## Computed minimum direct gap and mean nearest-neighbour distance across films with (11-20) faces that contain phosphorus

Calculations with r2SCAN in the unnamed plane-wave code provided the minimum direct gap and mean nearest-neighbour distance of 7 films with (11-20) faces that contain phosphorus, which are summarized in the table below.

```
crystal           crystal structure    film  minimum direct gap (eV)  mean nearest-neighbour distance (Å)
K4ZnP2(11-20)                  R-3m  14.2 Å                    0.806                                 2.78
Al5SbAs3P(11-20)                R3m   6.1 Å                    0.404                                 2.43
AlGaSbP(11-20)                  R3m   8.3 Å                    1.484                                 2.42
GaInP2(11-20)                  P3m1  10.0 Å                    1.876                                 2.39
Ga5As3P2(11-20)                 R3m   7.9 Å                    1.879                                 2.38
GaAlP2(11-20)                  P3m1   7.6 Å                    2.209                                 2.32
AlGa2AsP2(11-20)               P3m1   3.9 Å                    2.390                                 2.31
```

- The mean nearest-neighbour distance and the minimum direct gap tend to move in opposite directions: a larger mean nearest-neighbour distance usually comes with a smaller minimum direct gap.
- Against this trend, K4ZnP2(11-20) has a larger mean nearest-neighbour distance than Al5SbAs3P(11-20) (2.78 Å versus 2.43 Å), and still the minimum direct gap of K4ZnP2(11-20) is larger: 0.806 eV against 0.404 eV.
- Among these crystals, K4ZnP2(11-20) has the largest mean nearest-neighbour distance (2.78 Å), while AlGa2AsP2(11-20) has the smallest (2.31 Å).
- Although Al5SbAs3P(11-20) and AlGaSbP(11-20) are very close in mean nearest-neighbour distance, at 2.43 Å and 2.42 Å, their values of the minimum direct gap, 0.404 eV and 1.484 eV, are clearly apart.